Reading a table of crystals of space group P2/c: band gaps

The band gaps of 8 crystals of space group P2/c appear in the table that follows. They come from calculations with WC, carried out in SIESTA. Before these calculations were made, each structure was relaxed using PBEsol. The mean atomic mass listed here is fixed by the formula and is not part of the computed data.

| crystal | mean atomic mass (u) | band gap (eV) |
|---|---|---|
| LaNbO4 | 49.3 | 3.31 |
| ScNbO4 | 33.6 | 3.47 |
| HfGeO4 | 52.5 | 3.32 |
| TaAlO4 | 45.3 | 3.57 |
| YNbO4 | 41.0 | 3.33 |
| HfTiO4 | 48.4 | 2.82 |
| LuNbO4 | 55.3 | 3.29 |
| ZrTiO4 | 33.8 | 2.74 |

The largest band gap in the table belongs to TaAlO4, at 3.57 eV, and the smallest to ZrTiO4, at 2.74 eV. The band gap does not follow the mean atomic mass in any obvious way here. ScNbO4 and ZrTiO4 have almost the same mean atomic mass, 33.6 u and 33.8 u, but clearly different band gaps: 3.47 eV and 2.74 eV. Where only one element changes, moving down its group, the band gap decreases each time: ScNbO4 3.47 eV, YNbO4 3.33 eV, LaNbO4 3.31 eV.